# Lattice parameter c and effective electron mass of crystals of space group R3 that contain oxygen from calculation

Below are 11 crystals of space group R3 that contain oxygen. Their lattice parameter c and effective electron mass come from LDA calculations carried out in VASP.

| crystal | c (Å) | electron mass (mₑ) |
|---|---|---|
| GaIn3O6 | 14.079 | 0.2 |
| Cd2GeSnO6 | 14.724 | 0.2 |
| MgCdSn2O6 | 14.240 | 0.2 |
| Al2GaInO6 | 13.223 | 0.3 |
| Lu2AlGaO6 | 13.835 | 0.4 |
| YScAlInO6 | 13.943 | 0.5 |
| LaScAlBiO6 | 13.502 | 0.5 |
| ScAl2GaO6 | 13.384 | 0.5 |
| ScAlBi2O6 | 13.629 | 0.6 |
| KLiNb2O6 | 13.925 | 1.4 |
| La2SnPbO6 | 15.099 | 1.7 |

The effective electron mass does not follow the lattice parameter c in any clear way here.